**Results for platinum vacancies: outward shift of the neighbours and defect formation energy**

This table contains 17 platinum vacancies. Their outward shift of the neighbours and defect formation energy were not taken from experiment but calculated with PET-OMat-S in UPET.

| crystal | crystal structure | defect | mean outward shift of neighbours (Å) | defect formation energy (eV) |
|---|---|---|---|---|
| BaPtSi3 | I4mm | Pt vacancy, cell of 24 atoms | 0.16 | 3.49 |
| PtTe2 | CdI2 type | Pt vacancy, cell of 26 atoms | 0.03 | 2.47 |
| PdPtSi | half-Heusler | Pt vacancy, cell of 23 atoms | 0.02 | 1.82 |
| Zn2Pt | antifluorite | Pt vacancy, cell of 23 atoms | 0.01 | 0.65 |
| BaPtSb | P-6m2 | Pt vacancy, cell of 23 atoms | 0.00 | 0.94 |
| ZrPtSi2 | Pmma | Pt vacancy, cell of 31 atoms | -0.01 | 2.06 |
| AgPt | R-3m | Pt vacancy, cell of 31 atoms | -0.02 | 1.68 |
| Pd2Pt | I4/mmm | Pt vacancy, cell of 26 atoms | -0.05 | 1.19 |
| FeNiPt2 | P4/mmm | Pt vacancy, cell of 31 atoms | -0.05 | 1.94 |
| PtBi2 | Pa-3 | Pt vacancy, cell of 23 atoms | -0.06 | 0.76 |
| PdPt | R-3m | Pt vacancy, cell of 31 atoms | -0.06 | 1.18 |
| PtIr | R-3m | Pt vacancy, cell of 31 atoms | -0.06 | 1.02 |
| YPtBi | half-Heusler | Pt vacancy, cell of 23 atoms | -0.06 | 1.70 |
| PtSe2 | – | Pt vacancy, sheet, cell of 35 atoms | -0.11 | 3.36 |
| Pt2Ge | P-62m | Pt vacancy (10-fold site), cell of 26 atoms | -0.14 | -0.18 |
| Fe6CoPt | P4/mmm | Pt vacancy, cell of 31 atoms | -0.14 | 2.31 |
| PtTe | R-3m | Pt vacancy, cell of 27 atoms | -0.18 | 1.22 |

The defect formation energy and the outward shift of the neighbours appear to be unrelated for the crystals listed here.

Neutral defects are considered, with energies referenced to the pure elements for the atoms exchanged.